### Calculated maximum atomic spin moment, density of states near the Fermi level and work function of films that contain silicon

For this report I calculated the maximum atomic spin moment, density of states near the Fermi level and work function of 9 films that contain silicon, using PBE in CP2K 2026.2, and the results are gathered in the table below. All structures had first been relaxed with PBEsol, and these relaxed structures were then used for the calculations.

| crystal | crystal structure | film | max. spin moment of an atom (μB) | DOS within 0.2 eV of the Fermi level (states/eV per atom) | work function (eV) |
|---|---|---|---|---|---|
| CaMnSi(100) | P4/nmm | 3.9 Å | 3.49 | 0.865 | 2.700 |
| TaFe2MoSi4(001) | – | 9 Å, Ta at the surface | 1.24 | 0.641 | 3.625 |
| VNi4Si2Ge(100) | – | 9 Å, V at the surface | 2.21 | 0.647 | 4.239 |
| Ti4Co5Si6(110) | – | 9 Å, Ti at the surface | 0.00 | 0.639 | 4.305 |
| VWSi4(0001) | – | 9 Å, V at the surface | 1.01 | 0.548 | 4.330 |
| Fe6SiSn(0001) | – | 8 Å, Si at the surface | 2.68 | 0.777 | 4.497 |
| CoRuSi2(001) | P2_1 | 13.7 Å | 0.67 | 0.466 | 4.585 |
| FeCo2Si(110) | Heusler | 5.9 Å | 3.11 | 0.702 | 4.602 |
| CoSi(110) | CsCl type | 5.8 Å | 0.24 | 0.602 | 5.019 |

Crystals whose density of states near the Fermi level is higher mostly turn out to have a larger maximum atomic spin moment as well. Ti4Co5Si6(110) and VWSi4(0001) are a case where the tendency fails, since Ti4Co5Si6(110) has the higher density of states near the Fermi level (0.639 states/eV per atom compared with 0.548 states/eV per atom) but a maximum atomic spin moment that is smaller (0.00 μB compared with 1.01 μB). Of the crystals in the table, CaMnSi(100) has the largest maximum atomic spin moment (3.49 μB) and Ti4Co5Si6(110) has the smallest maximum atomic spin moment (0.00 μB).